The table below lists volume per atom and formation energy for 8 crystals of four elements. All values were calculated with PBEsol in VASP 6.6.1.

```
crystal,structure,volume per atom (Å³),formation energy (eV/atom)
CoCuTeSe,R3m,16.788,-0.041
Cd2Co3Ni3N2,Pmmm,10.926,-0.109
SnPb3Te2Se2,Cm,30.751,-0.405
CaZnCdSe3,P3m1,28.054,-0.917
CsKGe2Cl6,P4/mmm,27.899,-1.348
BaHfN2O8,P-3m1,13.159,-1.447
Na3LuY2S6,C2/m,21.777,-1.877
Sr3TiSnO7,I4mm,13.510,-2.816
```

I see no clear relation between volume per atom and formation energy in this table. The mean formation energy is -0.454 eV/atom for the 3 crystals that contain selenium. It is -1.519 eV/atom for all others. For formation energy, CoCuTeSe is at the top with -0.041 eV/atom. Sr3TiSnO7 is at the bottom with -2.816 eV/atom.